Computed density and volume per atom for a set of crystals that contain carbon

Table 1 gives calculated values of density and volume per atom for 14 crystals that contain carbon. The calculations used PBE and were run in VASP. The column of mean atomic masses is derived from the formulas, not from the calculations.

```
crystal            density (g/cm³)  mean atomic mass (u)  volume per atom (Å³)
Fe3PdC (Pm-3m)                8.88                    57                  10.7
Zn3C (Cu3Au type)             6.78                    52                  12.7
Zn3C (P-6m2)                  6.34                    52                  13.6
Zr3TiC4 (Cmmm)                6.20                    46                  12.4
Tm2MgC2 (P6mm)                6.09                    77                  21.1
CdC6 (Pm-3m)                  5.11                    26                   8.6
Ti4C3 (P1)                    4.72                    33                  11.4
SrTiC (P4/mmm)                4.55                    49                  17.9
BC5 (P3m1)                    3.26                    12                   6.0
SiC (P-4)                     3.18                    20                  10.5
Al3C2 (P-3m1)                 3.04                    21                  11.5
B3C2 (P4mm)                   2.77                    11                   6.8
SiB5C (F-43m)                 2.52                    13                   8.9
Mg4C3 (P6/mmm)                2.48                    19                  12.8
```

Where the density is higher, the mean atomic mass is usually higher as well. A counterexample is found in Zn3C (Cu3Au type) and Tm2MgC2. With 6.78 g/cm³ against 6.09 g/cm³, Zn3C (Cu3Au type) has the higher density. With 52 u against 77 u, its mean atomic mass is still lower than that of Tm2MgC2. A heavier mean atomic mass raises density, and a larger volume per atom lowers it. For Tm2MgC2 the second effect dominates, with 21.1 Å³ against 12.7 Å³ for Zn3C (Cu3Au type). It is therefore less dense than Zn3C (Cu3Au type). A similar density does not imply a similar mean atomic mass. Zr3TiC4 and Tm2MgC2 have densities of 6.20 g/cm³ and 6.09 g/cm³ but mean atomic masses of 46 u and 77 u. The 3 crystals that contain boron have a mean density of 2.85 g/cm³. The remaining crystals average 5.22 g/cm³.